# Crystals that contain copper: formation energy and maximum zone-centre phonon frequency without LO shift

Each row of the table is one of 10 crystals that contain copper. The columns give the formation energy and maximum zone-centre phonon frequency without LO shift. All entries were obtained with SevenNet-0 in SevenNet 0.13.0.

| crystal | structure | formation energy (eV/atom) | max. phonon at Γ, no LO shift (cm⁻¹) |
|---|---|---|---|
| KInCu2O4 | Amm2 | -0.847 | 602.17 |
| Cu5Pt3 | P-6m2 | 0.020 | 256.84 |
| InNiCuAg | Pmmm | 0.018 | 195.79 |
| Cu5Au3Sn8 | P-3m1 | -0.101 | 200.05 |
| LiCuAgS2 | I-4m2 | -0.301 | 462.65 |
| Na2CuSi2O6 | P2_1/c | -2.156 | 988.12 |
| CoCuPtRu | P4mm | 0.064 | 274.59 |
| Al3Cu5 | P2/m | -0.219 | 326.26 |
| TiAl8CoCu2 | P422 | -0.275 | 315.38 |
| Be3CuO4 | Amm2 | -2.096 | 769.50 |

The highest formation energy in the table belongs to CoCuPtRu, with 0.064 eV/atom. The lowest belongs to Na2CuSi2O6, with -2.156 eV/atom. The formation energy and the maximum zone-centre phonon frequency without LO shift tend to move in opposite directions. This holds for most entries. Compare CoCuPtRu with InNiCuAg. CoCuPtRu has the higher formation energy of the two, 0.064 eV/atom against 0.018 eV/atom. Its maximum zone-centre phonon frequency without LO shift is still higher, 274.59 cm⁻¹ against 195.79 cm⁻¹. This pair is an exception.